**Films that contain iodine: minimum direct gap, electron affinity and surface energy**

For 11 films that contain iodine, the minimum direct gap, electron affinity and surface energy were calculated with PBE, using GPAW, and are listed in the table.

| crystal | crystal structure | film | minimum direct gap (eV) | electron affinity (eV) | surface energy (J/m²) |
|---|---|---|---|---|---|
| Cs2PdI6(100) | I4/mmm | 18.5 Å | 0.49 | 5.40 | 0.087 |
| GaInBiI(10-10) | P6_3mc | 4.4 Å | 0.51 | 4.50 | 0.116 |
| Ag2IBr(100) | P4/nmm | 8.6 Å | 1.45 | 4.28 | -0.047 |
| Cu2ICl(010) | Pmc2_1 | 21.0 Å | 0.82 | 3.95 | 0.035 |
| SrLaI4(001) | C2/c | 12.4 Å | 0.24 | 2.42 | 0.254 |
| TlI(001) | rock salt | 7.1 Å | 2.82 | 2.42 | 0.089 |
| Ca4TeCI2(010) | C2/m | 4.2 Å | 1.02 | 2.27 | 0.396 |
| CaIF(11-20) | P6_3/mmc | 11.0 Å | 3.70 | 2.14 | 0.118 |
| K2IBr(110) | P4/mmm | 11.9 Å | 3.29 | 1.95 | 0.121 |
| LiI(10-10) | wurtzite | 4.0 Å | 4.77 | 1.85 | 0.088 |
| RbNaHI(110) | P4mm | 12.3 Å | 3.26 | 1.54 | 0.067 |

On the whole, the electron affinity and the minimum direct gap move in opposite directions: a larger electron affinity mostly goes with a smaller minimum direct gap. Compare Ag2IBr(100) with SrLaI4(001): the electron affinity is 4.28 eV for Ag2IBr(100) and 2.42 eV for SrLaI4(001), so Ag2IBr(100) has the larger electron affinity. Its minimum direct gap, however, is larger, 1.45 eV against 0.24 eV. At 5.40 eV, the electron affinity of Cs2PdI6(100) is the largest in the set. At the other end is RbNaHI(110), with 1.54 eV.